# Table of crystals of three elements with their maximum atomic spin moments

Here are 8 crystals of three elements with their maximum atomic spin moments. The values come from AM05 calculations run in VASP. The atomic positions and cells were relaxed with PBEsol first, and the calculations here were run on those structures. The mean atomic mass isn't a calculated result. It follows directly from the formula.

```
crystal	structure	max. spin moment of an atom (μB)	mean atomic mass (u)
Fe2PtRu	P4/mmm	2.5	102.0
MgCoO2	Pmn2_1	2.5	28.8
Fe4CoNi5	P4/mmm	2.5	57.6
VBO3	R-3c	1.9	21.9
VAlO3	R-3	1.8	25.2
Mn3CuN	Pm-3m	1.7	48.5
V2Zn5Al	C222	1.7	57.0
Ti4Al6Co7	Im-3m	0.4	45.1
```

Comparing the maximum atomic spin moment with the mean atomic mass across the table, there is no clear pattern. The mean maximum atomic spin moment is 1.3 μB among the 3 crystals that contain aluminium and 2.2 μB among the remaining ones.